**Volume per atom and minimum direct gap across crystals that contain sulfur**

LDA calculations in Quantum ESPRESSO gave the volume per atom and minimum direct gap listed here for 13 crystals that contain sulfur. Mean atomic masses come from the formulas, not from the calculations.

| crystal | structure | mean atomic mass (u) | volume per atom (Å³) | minimum direct gap (eV) |
|---|---|---|---|---|
| FeS2 | Pnnm | 40.0 | 12.70 | 1.298 |
| CaSO4 | Cmcm | 22.7 | 13.03 | 5.625 |
| MgS | NiAs type | 28.2 | 16.97 | 3.630 |
| ZnS | wurtzite | 48.7 | 18.55 | 2.192 |
| Na3LiS4 | P-3m1 | 25.5 | 19.17 | 1.201 |
| MgZnS2 | P-4m2 | 38.5 | 20.14 | 2.579 |
| MgS | R3m | 28.2 | 21.87 | 3.354 |
| Al2SeS | P-6m2 | 41.2 | 22.29 | 2.232 |
| GaInS2 | P-6m2 | 62.2 | 22.55 | 0.952 |
| Al4Se3S | P3m1 | 47.1 | 23.08 | 2.059 |
| ZnCd6S7 | I-4m2 | 68.9 | 23.13 | 0.981 |
| BaHfS3 | P3m1 | 82.4 | 23.63 | 1.603 |
| MgPbS2 | P-4m2 | 73.9 | 27.23 | 1.702 |

The largest volume per atom belongs to MgPbS2 at 27.23 Å³, the smallest volume per atom to FeS2 at 12.70 Å³. In most cases, a crystal with a higher mean atomic mass also has a larger volume per atom. One exception is FeS2 compared with Na3LiS4: a higher mean atomic mass (40.0 u against 25.5 u), but a smaller volume per atom (12.70 Å³ against 19.17 Å³).